## Calculated mean nearest-neighbour distance and surface energy for a set of films with (001) faces

Tabulated are calculated mean nearest-neighbour distance and surface energy (MACE-MPA-0, MACE 0.3.16) for 12 films with (001) faces.

```
crystal        crystal structure    film  mean nearest-neighbour distance (Å)  surface energy (J/m²)
MgTa2O6(001)            P4_2/mnm   9.2 Å                               1.9014                    1.7
TiNbO4(001)               P2_1/c   7.6 Å                               1.9007                    0.8
W(001)                       bcc   4.8 Å                               2.6673                    4.2
HfN(001)               rock salt  11.3 Å                               2.2098                    1.4
MnAlGe(001)               P4/nmm   5.8 Å                               2.6505                    1.4
Ti3Al2Ga(001)               P2/m  13.9 Å                               2.7617                    1.6
MgHf2O5(001)                Cmcm  15.5 Å                               1.9966                    1.6
AuSb2(001)                  Pa-3  13.3 Å                               2.7671                    0.3
TiO2(001)               I4_1/amd   7.3 Å                               1.9447                    1.0
ScSb(001)              rock salt  14.7 Å                               2.9047                    0.5
ScTaO4(001)                 P2/c  10.1 Å                               1.9445                    1.2
Ge(001)                    Pm-3m   8.1 Å                               2.5992                    0.4
```

Sorting by mean nearest-neighbour distance reveals no consistent pattern in the surface energy. Among these crystals, ScSb(001) shows the largest mean nearest-neighbour distance and TiNbO4(001) the smallest, with 2.9047 Å and 1.9007 Å.